Computed density of states near the Fermi level, mean nearest-neighbour distance and band gap for films that contain silicon

The following table gives calculated values for 6 films that contain silicon. The density of states near the Fermi level, mean nearest-neighbour distance and band gap were computed with r2SCAN+D3(BJ)-ATM, and all runs were performed with the unnamed code.

| crystal | crystal structure | film | DOS within 0.2 eV of the Fermi level (states/eV per atom) | mean nearest-neighbour distance (Å) | band gap (eV) |
|---|---|---|---|---|---|
| ThGaSi(100) | I-4m2 | 8.3 Å | 0.57 | 2.637 | 0.000 |
| TiWSi2Ge2(110) | F222 | 8.2 Å | 0.45 | 2.507 | 0.000 |
| ThCu2Si2(100) | I4/mmm | 8.2 Å | 0.43 | 2.487 | 0.000 |
| Ti3MoSi2C6(100) | C2 | 14.5 Å | 0.29 | 1.907 | 0.000 |
| NbSiAs(100) | P4/nmm | 6.9 Å | 0.50 | 2.560 | 0.000 |
| HfTiSi3Ge(100) | C2 | 4.3 Å | 0.47 | 2.475 | 0.000 |

The mean nearest-neighbour distance ranges from 1.907 Å for Ti3MoSi2C6(100) to 2.637 Å for ThGaSi(100). On the whole, mean nearest-neighbour distance and density of states near the Fermi level move in the same direction across the table, although individual crystals depart from this. One departure from the trend concerns TiWSi2Ge2(110) and HfTiSi3Ge(100). With a mean nearest-neighbour distance of 2.507 Å, TiWSi2Ge2(110) lies above HfTiSi3Ge(100) at 2.475 Å, but its density of states near the Fermi level, 0.45 states/eV per atom, is lower than that of HfTiSi3Ge(100), 0.47 states/eV per atom.